I run PBEsol calculations in VASP for 18 point defects in crystals that contain selenium, and the table shows the resulting change in volume per atom and distance to the site's neighbours.

```
crystal      crystal structure                                              defect  change in volume (%)  mean distance to neighbours (Å)
PdSe2                     Pa-3                          Co-doped, cell of 24 atoms                 −2.66                           2.3881
TiSn3Se4S4                  Cm                                             12.5% P                  3.12                           2.3905
CuRh2Se4                spinel                                            3.12% As                 −0.44                           2.3915
BaCu2Se2                I4/mmm                          As-doped, cell of 25 atoms                  0.09                           2.4069
VCu3Se4                  P-43m                          Zn-doped, cell of 32 atoms                  1.39                           2.4262
Bi2SeO2                 I4/mmm                                            5.56% Pb                  0.68                           2.4396
Pb2SeS                    C2/m                                              25% Al                 −9.52                           2.5733
Cd2SeS                     R3m  14.3% As, +0.5% biaxial strain in the (0001) plane                  0.34                           2.5761
Cd6SeS5                     Cm                                              20% As                  1.64                           2.6172
OsSe2                     Pa-3                          Bi-doped, cell of 24 atoms                  2.62                           2.6235
CdCuSe2                    R3m                                              25% Cl                  3.87                           2.6324
In2CdSe4                  Aem2                                            12.5% Sn                  1.15                           2.6956
HgCdSe2                  P-4m2                                            12.5% Bi                  2.94                           2.7892
MnSe                 rock salt                          Bi-doped, cell of 28 atoms                  1.08                           2.8404
MgPbTeSe                   R3m                                            14.3% Au                 −0.87                           2.8474
PbPSe3                  P2_1/c                           I-doped, cell of 40 atoms                  1.59                           2.8587
Mg2Cd2Te3Se                 Cm                                            12.5% In                  1.02                           2.8815
SnSe                 rock salt                                            12.5% Bi                  0.78                           2.9922
```

The distance to the site's neighbours is largest for SnSe with 12.5% Bi, at 2.9922 Å, and smallest for Co-doped PdSe2, at 2.3881 Å. I see no clear relation between the distance to the site's neighbours and the change in volume per atom in this table.